### Density, Debye temperature and formation energy across a set of crystals that contain lutetium

In this section we turn to 10 crystals that contain lutetium, whose density, Debye temperature and formation energy were calculated with SevenNet-0 using SevenNet 0.13.0 and are set out in the table below. The column of mean atomic masses is derived from the formulae and does not depend on the calculations.

```
crystal           density (g/cm³)  elastic Debye temperature (K)  formation energy (eV/atom)  mean atomic mass (u)
Lu2Hf2O7 (Fd-3m)             9.70                         442.93                       -3.59                  74.4
LuTaO4 (P2_1/c)              9.29                         338.78                       -3.32                  70.0
LaLuCO (R3m)                 8.56                         269.35                       -1.66                  85.5
LaLu3S4 (Pm-3m)              7.83                         234.76                       -1.90                  99.0
Lu5Sc3Te (P-62m)             7.79                         147.54                       -0.27                 126.4
LuYO3 (P3m1)                 7.78                         303.72                       -3.58                  62.4
Lu2HfSiO7 (Cm)               7.11                         350.40                       -3.44                  60.8
LuAlGa2O6 (R3)               6.93                         501.46                       -2.58                  43.7
LuGaO3 (Cm)                  5.75                         259.13                       -2.64                  58.5
LuYSi2O7 (C2)                5.00                         489.26                       -3.29                  39.3
```

Comparing the Debye temperature with the mean atomic mass, one finds that a higher Debye temperature goes with a lower mean atomic mass in most of the table. Compare Lu2Hf2O7 and LuGaO3. Although the Debye temperature of Lu2Hf2O7 is higher (442.93 K against 259.13 K), its mean atomic mass (74.4 u) is higher than the 58.5 u of LuGaO3. The highest Debye temperature in the table belongs to LuAlGa2O6 and the lowest to Lu5Sc3Te, the two values being 501.46 K and 147.54 K.